**Table of elastic constant C11 and band gap for crystals with the half-Heusler structure that contain antimony**

The table below lists the elastic constant C11 and band gap of 11 crystals with the half-Heusler structure that contain antimony. All values were calculated with PBE in VASP.

```
crystal  C11 (GPa)  band gap (eV)
MnPtSb      137.05          0.000
MgCuSb      102.75          0.000
TaFeSb      326.94          0.861
NbFeSb      311.86          0.537
VFeSb       282.92          0.344
MgPtSb      128.68          0.000
ScPdSb      145.46          0.276
ScNiSb      194.16          0.255
TiNiSb      201.52          0.000
ScPtSb      171.00          0.636
CuPtSb      118.97          0.000
```

The elastic constant C11 and the band gap tend to go together in this table: a higher elastic constant C11 usually comes with a larger band gap. TiNiSb and ScPdSb go against this trend. TiNiSb has the higher elastic constant C11 of the two (201.52 GPa against 145.46 GPa), yet its band gap (0.000 eV) is smaller than that of ScPdSb (0.276 eV). The same kind of deviation appears when VFeSb is compared with ScPtSb. The elastic constant C11 is higher for VFeSb than for ScPtSb, at 282.92 GPa and 171.00 GPa respectively, whereas the band gap is smaller for VFeSb than for ScPtSb, at 0.344 eV against 0.636 eV. Of the crystals in the table, 3 contain iron. Their mean band gap is 0.581 eV, while the others average 0.146 eV.